# Calculated mean nearest-neighbour distance and density of crystals that contain sulfur

For 16 crystals that contain sulfur, the table gives the mean nearest-neighbour distance and density obtained from SevenNet-l3i5 calculations in SevenNet. From the formula alone follows the mean atomic mass, which is therefore not a calculated quantity.

| crystal | mean nearest-neighbour distance (Å) | mean atomic mass (u) | density (g/cm³) |
|---|---|---|---|
| Mg2SO (P4/mmm) | 2.3822 | 24.17 | 2.90 |
| SnS2O6 (Pa-3) | 1.6134 | 30.98 | 3.33 |
| CaCdS2O8 (Amm2) | 1.6329 | 28.72 | 3.66 |
| LaCuS2 (R-3m) | 2.3290 | 66.64 | 3.74 |
| Sr2Li2SeSF2 (P4mm) | 2.5009 | 42.27 | 3.75 |
| CaMn5S6 (C2/m) | 2.5733 | 42.26 | 3.83 |
| AlInCu2S4 (I-4) | 2.3242 | 49.64 | 4.09 |
| Ga4TeSeS2 (Pm) | 2.4045 | 68.70 | 4.22 |
| Zn2SeS (Cm) | 2.3978 | 60.45 | 4.57 |
| BaAg2SnS4 (I222) | 2.5581 | 75.00 | 4.76 |
| HfSnS4 (P-42_1m) | 2.5179 | 70.91 | 5.05 |
| Sn3PbS4 (Pm-3m) | 2.9412 | 86.45 | 5.64 |
| AgBiS2 (R-3m) | 2.8182 | 95.24 | 6.98 |
| HfReTe2S2 (Imm2) | 2.5446 | 114.00 | 7.45 |
| Pb4Te3S (Pm-3m) | 3.2290 | 155.46 | 7.67 |
| LaCeTa2SeS (P4mm) | 2.8309 | 125.33 | 8.27 |

Of all entries, Pb4Te3S shows the largest mean nearest-neighbour distance and SnS2O6 the smallest, with 3.2290 Å and 1.6134 Å respectively. Crystals with a larger mean nearest-neighbour distance mostly have a higher density as well. An exception is CaMn5S6 against Zn2SeS: CaMn5S6 has the larger mean nearest-neighbour distance of the two (2.5733 Å against 2.3978 Å), yet its density of 3.83 g/cm³ is lower than that of Zn2SeS (4.57 g/cm³). Nearly equal in mean nearest-neighbour distance, at 2.5733 Å and 2.5446 Å, CaMn5S6 and HfReTe2S2 still differ clearly in density, at 3.83 g/cm³ and 7.45 g/cm³.